### Maximum gap near the Fermi level and maximum atomic spin moment for a set of point defects in crystals that contain potassium

The following values of the maximum gap near the Fermi level and maximum atomic spin moment refer to 9 point defects in crystals that contain potassium and were obtained from PBEsol calculations performed with VASP.

| crystal | crystal structure | defect | max. gap near the Fermi level (eV) | max. spin moment of an atom (μB) |
|---|---|---|---|---|
| KI | Immm | 6.25% Te, −2.25% biaxial strain in the (110) plane | 2.910 | 0.41 |
| KNbO3 | R3m | Hf-doped, cell of 35 atoms | 2.049 | 0.06 |
| K2PtCl4 | P4/mmm | K vacancy, cell of 27 atoms | 1.880 | 0.15 |
| K2Se | I4/mmm | Se-on-K antisite, +1.5% biaxial strain in the (001) plane, cell of 24 atoms | 1.312 | 0.26 |
| KAgO | I4/mmm | Co-doped, cell of 36 atoms | 0.760 | 1.77 |
| K2MnS2 | Ibam | 12.5% Ba | 0.667 | 4.02 |
| K2MnF4 | I4/mmm | H interstitial, cell of 29 atoms | 0.521 | 4.48 |
| K4ZnP2 | R-3m | Zn-on-P antisite, cell of 28 atoms | 0.461 | 0.07 |
| K4HgAsP | R3m | Ge-doped, cell of 28 atoms | 0.387 | 0.23 |

Within this table, the maximum atomic spin moment and the maximum gap near the Fermi level show no clear relation to each other. Among the crystals listed, KI with 6.25% Te has the largest maximum gap near the Fermi level, at 2.910 eV, and Ge-doped K4HgAsP the smallest, at 0.387 eV.